Here 7 crystals of space group P2/m are listed with minimum direct gaps. These values were calculated in GPAW 26.7.0 with PBE0@PBE. The crystal structures had been relaxed beforehand with PBE. Mean atomic masses come from the chemical formula alone.

```
crystal     mean atomic mass (u)  minimum direct gap (eV)
Pb6Te2SeS3                 139.5                     1.16
Y4P3F3                      50.6                     1.44
Y4AsClO4                    53.0                     2.67
Y4PClO4                     48.6                     3.07
GaInSnO5                    47.9                     3.62
ZrSi2GeO8                   29.0                     4.17
Mg7ZnO8                     22.7                     6.20
```

The minimum direct gap is largest for Mg7ZnO8 (6.20 eV). It is smallest for Pb6Te2SeS3 (1.16 eV). The table shows a tendency. As the mean atomic mass grows, the minimum direct gap mostly falls. The tendency fails for Y4AsClO4 and Y4P3F3. The mean atomic mass is 53.0 u for Y4AsClO4 and 50.6 u for Y4P3F3. The minimum direct gap is 2.67 eV for Y4AsClO4 and 1.44 eV for Y4P3F3, so that of Y4AsClO4 is larger.